The following table covers 14 films that contain indium and gives their work function, surface energy, band gap and mean nearest-neighbour distance as calculated with PBE in VASP 6.6.1.

| crystal | crystal structure | film | work function (eV) | surface energy (J/m²) | band gap (eV) | mean nearest-neighbour distance (Å) |
|---|---|---|---|---|---|---|
| NaIn2(10-11) | P6/mmm | 13.8 Å | 3.38 | 0.33 | 0.00 | 3.123 |
| MgIn(101) | P4/mmm | 13.1 Å | 3.74 | 0.45 | 0.00 | 3.173 |
| YScIn2N4(010) | C2/m | 5.0 Å | 3.80 | 2.00 | 0.00 | 2.234 |
| InAg(11-20) | P3m1 | 8.2 Å | 3.92 | 0.38 | 0.00 | 2.878 |
| In3Sn2(110) | C2/m | 9.2 Å | 3.92 | 0.31 | 0.00 | 3.088 |
| In2AuSn2(001) | C2/m | 12.7 Å | 4.02 | 0.33 | 0.00 | 2.975 |
| InAgSn(11-20) | P3m1 | 5.1 Å | 4.10 | 0.40 | 0.00 | 2.930 |
| In3Ni2(10-10) | P-3m1 | 7.7 Å | 4.25 | 1.12 | 0.00 | 2.577 |
| InAlSb2(010) | Cm | 8.6 Å | 4.26 | 0.28 | 0.00 | 2.819 |
| InAu2BiSb2(11-20) | R3m | 7.0 Å | 4.30 | 0.36 | 0.00 | 2.767 |
| InAs(010) | rock salt | 6.1 Å | 4.55 | 0.58 | 0.00 | 2.821 |
| InB2Sb3(100) | Imm2 | 5.9 Å | 4.77 | 0.55 | 0.00 | 2.383 |
| YSc2In2N5(100) | C2/m | 19.0 Å | 4.99 | 2.00 | 0.00 | 2.244 |
| Sc3In2N5(100) | C2/m | 9.3 Å | 5.07 | 2.14 | 0.00 | 2.172 |

The surface energy and the mean nearest-neighbour distance mostly move in opposite directions across the table. MgIn(101) and InAlSb2(010) go the other way. MgIn(101) has the higher surface energy, 0.45 J/m² against 0.28 J/m², and still its mean nearest-neighbour distance is larger, 3.173 Å against 2.819 Å. Sc3In2N5(100) has the highest surface energy in the table, at 2.14 J/m², and InAlSb2(010) the lowest, at 0.28 J/m². Splitting the table, the 3 crystals that contain scandium give a mean surface energy of 2.05 J/m², the remaining ones 0.46 J/m².